The table lists the density and mean nearest-neighbour distance of 11 crystals that contain scandium, calculated with PET-MAD-S 1.6+D3(BJ) in UPET. Unlike the other columns, the mean atomic mass does not come from the calculations but from the formula.

```
crystal	structure	density (g/cm³)	mean atomic mass (u)	mean nearest-neighbour distance (Å)
Y2ScInN4	R3m	6.216	49.20	2.3422
Sc2InN3	I4/mmm	5.877	41.13	2.2199
ScGa2InN4	Pm	5.700	44.41	1.9804
Sc4Al2GaInN8	P2/m	5.277	33.15	2.1383
YScN2	P4/nmm	5.182	40.47	2.2353
YSc2N3	P-3m1	4.996	36.81	2.2881
ScAgBr4	P2/m	4.614	78.74	2.6763
SrCaScVO6	I-4	4.540	31.96	2.0158
ScAlN2	C2/m	4.273	24.99	2.0806
ScAl2N3	P-3m1	3.569	23.49	1.9896
MgSc2S4	spinel	2.700	34.64	2.4742
```

- Where the density is higher, the mean atomic mass is usually higher too.
- Compare Sc2InN3 and ScAgBr4: density 5.877 g/cm³ and 4.614 g/cm³, mean atomic mass 41.13 u and 78.74 u. Despite the higher density, Sc2InN3 has the lower mean atomic mass.
- ScAgBr4 has the heavier atoms but is the less dense of the two, because they take up more room: 28.34 Å³ per atom against 11.62 Å³ for Sc2InN3.
- ScAgBr4 and SrCaScVO6 have nearly the same density (4.614 g/cm³ and 4.540 g/cm³) but clearly different mean atomic masses (78.74 u and 31.96 u).
- Of the entries, 4 contain indium. Their mean density is 5.768 g/cm³, compared with 4.268 g/cm³ for the remainder.